**Computed mean nearest-neighbour distance, band gap and density of crystals that contain sodium**

The data set covers 9 crystals that contain sodium. For each crystal it gives mean nearest-neighbour distance, band gap and density, calculated with PBE using GPAW 26.7.0.

```
crystal             structure  mean nearest-neighbour distance (Å)  band gap (eV)  density (g/cm³)
Na4BiSb3Se8              R-3m                                2.951           0.95              5.1
BaNaSrLiH6              F-43m                                2.127           1.99              3.3
Na3AsTe4              P-42_1c                                2.855           0.00              4.4
Na2WCl2F4              P4/mmm                                2.289           0.00              3.1
Na2TiNiO4                P2/m                                2.096           0.95              4.2
KNaO             half-Heusler                                2.641           1.71              2.3
CsNaF3       cubic perovskite                                2.477           0.00              3.7
Na2AgAuTeSe              Pmm2                                2.932           0.00              6.4
Na3Au3Sb2                R-3m                                2.968           0.00              7.2
```

Crystals with a larger mean nearest-neighbour distance mostly have a higher density as well. Compare KNaO with Na2TiNiO4. The mean nearest-neighbour distance of KNaO, 2.641 Å, is larger than the 2.096 Å of Na2TiNiO4. The density of KNaO, 2.3 g/cm³, is lower than the 4.2 g/cm³ of Na2TiNiO4. This goes against the tendency. The mean nearest-neighbour distance ranges from 2.096 Å for Na2TiNiO4 to 2.968 Å for Na3Au3Sb2.